**Table of calculated volume per atom and density: crystals of space group I4/mmm that contain boron**

For 17 crystals of space group I4/mmm that contain boron, the volume per atom and density were calculated with PBE using the unnamed plane-wave code, and the results are given in the table. The mean atomic mass listed in the table is obtained from the formula alone, not from the calculations.

| crystal | volume per atom (Å³) | mean atomic mass (u) | density (g/cm³) |
|---|---|---|---|
| In2BAs3 | 23.6 | 77.54 | 5.4 |
| Na3B | 21.4 | 19.95 | 1.5 |
| Al2B2N | 11.2 | 17.92 | 2.7 |
| Hf2B | 16.4 | 122.60 | 12.4 |
| Zr2W5B | 16.6 | 139.06 | 13.9 |
| Si3B | 12.4 | 23.77 | 3.2 |
| Sc3BP2 | 17.6 | 34.60 | 3.3 |
| B3I | 16.7 | 39.83 | 4.0 |
| Al3BN2 | 15.5 | 19.96 | 2.1 |
| NaB12 | 9.1 | 11.75 | 2.1 |
| Li2B2C | 8.2 | 9.50 | 1.9 |
| IrB3 | 8.4 | 56.16 | 11.1 |
| B2P3 | 11.5 | 22.91 | 3.3 |
| Sc4BP3 | 17.9 | 35.44 | 3.3 |
| HfB2 | 11.7 | 66.70 | 9.5 |
| AlB2N3 | 6.7 | 15.10 | 3.7 |
| TaSi5B2 | 17.3 | 42.87 | 4.1 |

Values of the density range from 1.5 g/cm³ for Na3B to 13.9 g/cm³ for Zr2W5B. A broad positive relation between density and mean atomic mass is seen: the crystals with a higher density mostly show a higher mean atomic mass. Counter to the trend, AlB2N3 shows a mean atomic mass of 15.10 u, which is lower than the 23.77 u found for Si3B, even though AlB2N3 has the higher density (3.7 g/cm³ against 3.2 g/cm³). Although the atoms of Si3B are heavier, it is less dense than AlB2N3. This is explained by the room they take up, with a volume per atom of 12.4 Å³ against 6.7 Å³. In the comparison of NaB12 with Na3B, a similar deviation is observed. The higher density is found for NaB12, with 2.1 g/cm³ against 1.5 g/cm³, while the mean atomic mass of NaB12, 11.75 u, is lower than the 19.95 u calculated for Na3B. For Na3B, a higher mean atomic mass is found than for NaB12, yet its density is lower. Its atoms take up more room, at 21.4 Å³ against 9.1 Å³, and this accounts for the difference.

As is common for PBE, the calculated volumes are expected to be slightly too large and the densities slightly too small.